**Calculated formation energy and maximum atomic spin moment of crystals that contain iron**

For 16 crystals that contain iron we compute the formation energy and maximum atomic spin moment with PBEsol, using GPAW, and collect the results in the table below.

```
crystal	formation energy (eV/atom)	max. spin moment of an atom (μB)
Fe6Si3Ge2Sn (P3m1)	-0.2687	1.14
Fe3Cu3Se4 (Cm)	0.0050	2.18
Ba3Fe2SeO5 (P4/mmm)	-1.9772	3.26
La3Al2FeO9 (Cmmm)	-3.0390	1.16
FeSiGe (Ima2)	-0.2560	1.05
FeNiSb (P-62m)	0.0922	2.11
FeNi2Pt12 (I4/m)	-0.0613	3.07
Mn3Fe5 (Im-3m)	0.0847	2.03
FeCu7 (Fm-3m)	0.1214	2.41
Fe2Co4AgSi (R-3m)	-0.0690	2.64
In8CdFe (C222)	0.1114	1.71
BaHfFe2O6 (R3)	-2.2123	3.65
BaFe2P2Cl2 (C2/m)	-0.6545	1.33
MnFeNiPt (P4/mmm)	-0.0471	3.07
NbMnFe4 (P-6m2)	-0.0457	2.96
ZnFe (CsCl type)	0.1087	1.99
```

The data reveal no systematic link between the maximum atomic spin moment and the formation energy. The mean formation energy is -2.4095 eV/atom among the 3 crystals that contain oxygen and -0.0676 eV/atom among the others.

A near match in maximum atomic spin moment between Fe6Si3Ge2Sn (1.14 μB) and La3Al2FeO9 (1.16 μB) does not carry over to the formation energy, which is -0.2687 eV/atom for the one and -3.0390 eV/atom for the other. Among these crystals, FeCu7 has the highest formation energy, 0.1214 eV/atom, and La3Al2FeO9 the lowest, -3.0390 eV/atom.